# Change in volume per atom, substitution energy and distance to the site's neighbours for a set of silicon-doped crystals

Calculations with PET-OMAD-S in UPET give the change in volume per atom, substitution energy and distance to the site's neighbours of the 9 silicon-doped crystals listed here.

```
crystal    crystal structure                                                                defect  change in volume (%)  substitution energy (eV)  mean distance to neighbours (Å)
Sb                      R-3m  Si-doped, +1.5% biaxial strain in the (0001) plane, cell of 32 atoms                -0.964                     0.791                           2.9901
KAlTe2                I4/mcm     Si-doped, −2% biaxial strain in the (001) plane, cell of 32 atoms                -0.427                     1.444                           2.5774
Cu4SbAs                 P4mm                                            Si-doped, cell of 24 atoms                -0.928                     0.000                           2.5501
GaInP2                   R3m  Si-doped, +1.5% biaxial strain in the (0001) plane, cell of 28 atoms                 0.297                     1.210                           2.4874
AlGaSbAs                 R3m  Si-doped, +0.8% biaxial strain in the (0001) plane, cell of 28 atoms                 0.011                     1.263                           2.4693
Ba7Ga4As9               Pmmn                                            Si-doped, cell of 40 atoms                 0.034                     1.756                           2.4166
Al3Ga5As8               P3m1                                            Si-doped, cell of 48 atoms                -0.312                     0.741                           2.3948
TiW3C2N2                P3m1                                            Si-doped, cell of 32 atoms                 3.140                     3.258                           2.3177
CaNi2As2              I4/mmm                                            Si-doped, cell of 25 atoms                -0.883                    -0.180                           2.2815
```

Among these crystals, the substitution energy is highest for Si-doped TiW3C2N2 and lowest for Si-doped CaNi2As2, at 3.258 eV and -0.180 eV respectively. Crystals with a larger change in volume per atom tend to have a higher substitution energy as well. The trend does not hold everywhere. Compared with Si-doped KAlTe2, Si-doped GaInP2 has a larger change in volume per atom (0.297 % against -0.427 %), but its substitution energy is lower (1.210 eV against 1.444 eV). On average, the substitution energy is 0.716 eV for the 5 crystals that contain arsenic and 1.676 eV for the rest. The energies assume neutral defects and take the pure elements as the source and sink of the exchanged atoms.